### Table of mean nearest-neighbour distance and surface energy for films with (010) faces

Listed are 13 films with (010) faces with their mean nearest-neighbour distance and surface energy, all computed at the MACE-MPA-0 level in MACE.

| crystal | crystal structure | film | mean nearest-neighbour distance (Å) | surface energy (J/m²) |
|---|---|---|---|---|
| Al2GaIn3N6(010) | Cm | 10.0 Å | 1.937 | 1.33 |
| HfTiCrN3(010) | Imm2 | 4.3 Å | 2.083 | 1.25 |
| MgCd3O4(010) | Amm2 | 4.3 Å | 2.088 | 1.59 |
| In2O3(010) | Pbcn | 5.5 Å | 2.112 | 1.21 |
| CoNiSiGe(010) | P2_1/m | 4.9 Å | 2.270 | 1.69 |
| Ni3PdSiGe(010) | P2_1/m | 7.5 Å | 2.351 | 1.71 |
| AlNi2As(010) | Pmc2_1 | 5.7 Å | 2.362 | 0.76 |
| NiPdSiGe(010) | Pmn2_1 | 11.5 Å | 2.384 | 1.23 |
| Mg2CdSeS2(010) | Cmc2_1 | 3.6 Å | 2.422 | 0.32 |
| BaAl2Si2(010) | Pnma | 4.3 Å | 2.609 | 0.76 |
| PtIr3(010) | Pmmn | 7.7 Å | 2.664 | 2.60 |
| ZrNb3(010) | Cmmm | 4.8 Å | 2.797 | 1.74 |
| Ge2Sb2Te5(010) | Cm | 9.2 Å | 2.820 | 0.14 |

The mean nearest-neighbour distance is largest for Ge2Sb2Te5(010) and smallest for Al2GaIn3N6(010), at 2.820 Å and 1.937 Å. In this table, the surface energy does not follow the mean nearest-neighbour distance in any clear way. The mean nearest-neighbour distance of ZrNb3(010) (2.797 Å) nearly matches that of Ge2Sb2Te5(010) (2.820 Å), while the surface energy differs clearly, 1.74 J/m² against 0.14 J/m².